**Point defects in crystals that contain fluorine: gap between filled and empty levels and maximum atomic spin moment**

For 9 point defects in crystals that contain fluorine, the gap between filled and empty levels and maximum atomic spin moment were calculated with PBEsol using Quantum ESPRESSO. The results are collected in the following table.

| crystal | crystal structure | defect | gap between filled and empty levels (eV) | max. spin moment of an atom (μB) |
|---|---|---|---|---|
| Mg3FeF8 | Cmmm | F vacancy (site 3 of 3), cell of 23 atoms | 0.02 | 3.3 |
| NaPF6 | R-3 | P vacancy, cell of 31 atoms | 0.11 | 0.8 |
| SrBrF | P4/nmm | Te-doped, cell of 24 atoms | 0.00 | 0.5 |
| Mg3NiF8 | P2/m | 12.5% O | 0.06 | 1.7 |
| Cs2PdF6 | Fm-3m | Ag-doped, cell of 36 atoms | 0.00 | 0.4 |
| NiPtF6 | R-3 | H interstitial, cell of 33 atoms | 0.00 | 1.6 |
| CaF2 | fluorite | Se-doped, cell of 24 atoms | 0.00 | 0.5 |
| KBe2BO3F2 | R32 | Si-doped, cell of 36 atoms | 1.66 | 0.1 |
| Ba3CdF8 | Pm | Ba vacancy (site 1 of 3), cell of 23 atoms | 0.00 | 0.4 |

The largest maximum atomic spin moment in the table belongs to the F vacancy in Mg3FeF8, at 3.3 μB. The smallest belongs to Si-doped KBe2BO3F2, at 0.1 μB. Comparing the gap between filled and empty levels with the maximum atomic spin moment across the table reveals no clear pattern.